Results for crystals that contain mercury: maximum zone-centre phonon frequency without LO shift, volume per atom and bulk modulus

In the table below are the maximum zone-centre phonon frequency without LO shift, volume per atom and bulk modulus of 14 crystals that contain mercury. These values were not taken from elsewhere but calculated by us with PBE in the unnamed plane-wave code. We list the mean atomic mass only for reference, since it follows from the chemical formula and not from the calculations.

\begin{tabular}{lrrrrr}
\hline
crystal & structure & max. phonon at Γ, no LO shift (cm⁻¹) & volume per atom (Å³) & mean atomic mass (u) & bulk modulus (GPa) \\
\hline
HgCdTe2 & Pmn2\_1 & 137.8 & 36.556 & 142.1 & 34.27 \\
Cd2Hg3Te3Se2 & Cm & 162.7 & 33.928 & 136.7 & 37.45 \\
CdHgTeSe & R3m & 148.4 & 33.257 & 129.9 & 38.50 \\
CdHgTeS & R3m & 240.4 & 31.411 & 118.2 & 39.71 \\
HgSe & zinc blende & 110.0 & 30.670 & 139.8 & 42.55 \\
HgCdSe2 & Pmn2\_1 & 172.3 & 30.222 & 117.7 & 43.26 \\
ZnHg3Se3S & R3m & 251.8 & 27.762 & 117.0 & 47.34 \\
CdHgS2 & P3m1 & 273.1 & 26.463 & 94.3 & 51.64 \\
ZnHg2SeS2 & P3m1 & 272.2 & 25.724 & 101.6 & 50.76 \\
Y3ScHg4 & Im-3m & 155.6 & 24.969 & 139.3 & 67.31 \\
MgHgS2 & P-4m2 & 330.6 & 24.868 & 72.3 & 52.59 \\
Mg3ZnHg2S6 & P3m1 & 383.5 & 23.827 & 61.0 & 54.81 \\
Hg2SnF6 & P-31m & 296.5 & 17.716 & 70.4 & 52.33 \\
HgPd3C & Pm-3m & 322.8 & 14.782 & 106.4 & 164.75 \\
\hline
\end{tabular}

Looking across the table, the mean atomic mass and the maximum zone-centre phonon frequency without LO shift mostly move in opposite directions, so that a higher mean atomic mass usually comes with a lower maximum zone-centre phonon frequency without LO shift. The comparison between HgPd3C and CdHgS2 runs the other way. Although the mean atomic mass of HgPd3C is higher, at 106.4 u against 94.3 u, its maximum zone-centre phonon frequency without LO shift is higher, at 322.8 cm⁻¹ against 273.1 cm⁻¹.